In this section we turn to 11 crystals of space group Fm-3m, whose elastic constant C11, band gap and bulk modulus were calculated with LDA using SIESTA 5.4.2 and are set out in the table below.

\begin{tabular}{lrrr}
\hline
crystal & C11 (GPa) & band gap (eV) & bulk modulus (GPa) \\
\hline
Ba2TiSnO6 & 325.78 & 2.900 & 178.1 \\
K2InAgCl6 & 71.56 & 0.620 & 39.2 \\
Cs2CdPbF6 & 132.85 & 3.596 & 67.5 \\
Sr2VAlO6 & 343.45 & 1.272 & 198.1 \\
TiSnCl6 & 96.03 & 1.523 & 37.5 \\
TiSnPb2O6 & 329.02 & 2.573 & 192.3 \\
Na3Bi & 26.70 & 0.000 & 22.7 \\
Li3As & 71.43 & 1.220 & 47.2 \\
TiSnBr6 & 78.93 & 1.275 & 31.5 \\
Cs2CdPbI6 & 50.38 & 0.913 & 25.3 \\
Ba2NaBrO6 & 192.17 & 0.538 & 104.3 \\
\hline
\end{tabular}

The elastic constant C11 broadly follows the bulk modulus, so that crystals whose bulk modulus is higher tend to have an elastic constant C11 that is higher too. The tendency does not hold everywhere. Compared with TiSnCl6, Li3As has the higher bulk modulus (47.2 GPa against 37.5 GPa) but an elastic constant C11 that is lower, 71.43 GPa against 96.03 GPa.